For 15 crystals of space group Imm2 I calculated the bulk modulus and longitudinal speed of sound with SevenNet-0, using SevenNet, and collected the results below.

```
crystal      bulk modulus (GPa)  longitudinal speed of sound (km/s)
SnPb2Te2Se                34.05                                2.81
Cd2HgTe3                  34.20                                2.79
ZnCd2TeSe2                42.96                                3.36
Cd2HgSe3                  43.74                                3.13
AlGaAuSb3                 48.01                                3.14
Cd2HgS3                   49.16                                3.39
AlGa2SbAs2                51.78                                4.12
Si3Ge5Sn2                 53.88                                4.06
Zn4Cd3O7                 114.22                                5.08
MgSiO3                   159.57                                8.46
VMo3Si4Ge4               178.58                                5.94
HfSiGePbO8               189.66                                6.39
Hf2Ti2NbC4N              260.90                                7.04
HfTaCrN3                 271.62                                5.16
ZrHfTiN3                 284.93                                6.97
```

As a rule, though with exceptions, the bulk modulus is higher where the longitudinal speed of sound is higher. MgSiO3 and HfTaCrN3 go against this. MgSiO3 has the higher longitudinal speed of sound of the two (8.46 km/s against 5.16 km/s), yet its bulk modulus is lower: 159.57 GPa against 271.62 GPa. Down one group: Cd2HgS3 3.39 km/s, Cd2HgSe3 3.13 km/s, Cd2HgTe3 2.79 km/s. The longitudinal speed of sound decreases at each step.